For 13 films with (110) faces, the minimum direct gap, ionisation energy and surface energy were calculated with PBE, using VASP 6.6.1, and the results are collected in the following table.

\begin{tabular}{lrrrrr}
\hline
crystal & crystal structure & film & minimum direct gap (eV) & ionisation energy (eV) & surface energy (J/m²) \\
\hline
Y2Sc3N5(110) & I4/mmm & 4.7 Å & 0.50 & 3.019 & 1.0 \\
YSc2In2N5(110) & I4mm & 4.7 Å & 0.18 & 3.707 & 0.8 \\
LuAuSn(110) & half-Heusler & 4.7 Å & 0.31 & 3.832 & 1.1 \\
BaSe(110) & rock salt & 14.1 Å & 1.85 & 3.912 & 0.6 \\
GaCuTe2(110) & I-42d & 6.5 Å & 0.85 & 4.923 & 0.3 \\
AgInTe2(110) & I-42d & 7.0 Å & 1.26 & 5.240 & 0.2 \\
ZnGeP2(110) & I-42d & 7.8 Å & 1.10 & 5.326 & 0.7 \\
CsCl(110) & rock salt & 17.5 Å & 4.18 & 5.456 & 0.2 \\
ZnSe(110) & zinc blende & 8.1 Å & 1.84 & 5.734 & 0.3 \\
AlP(110) & zinc blende & 7.8 Å & 1.82 & 5.770 & 0.9 \\
YNbO4(110) & C2/c & 4.8 Å & 3.90 & 6.200 & 0.9 \\
LiBO2(110) & I-42d & 8.9 Å & 5.76 & 6.506 & 0.7 \\
SiO2(110) & I-4 & 18.8 Å & 3.79 & 8.092 & 1.6 \\
\hline
\end{tabular}

The minimum direct gap ranges from 0.18 eV for YSc2In2N5(110) to 5.76 eV for LiBO2(110). The minimum direct gap and the ionisation energy are seen to rise together in most cases, so that crystals with a larger minimum direct gap tend to show a higher ionisation energy. An exception to this is found in BaSe(110) and ZnGeP2(110). The minimum direct gap of BaSe(110) is larger (1.85 eV against 1.10 eV), yet its ionisation energy is lower, at 3.912 eV compared with 5.326 eV. The table may be divided into the 3 crystals that contain oxygen and the others. The mean minimum direct gap is 4.48 eV in the first group and 1.39 eV in the second.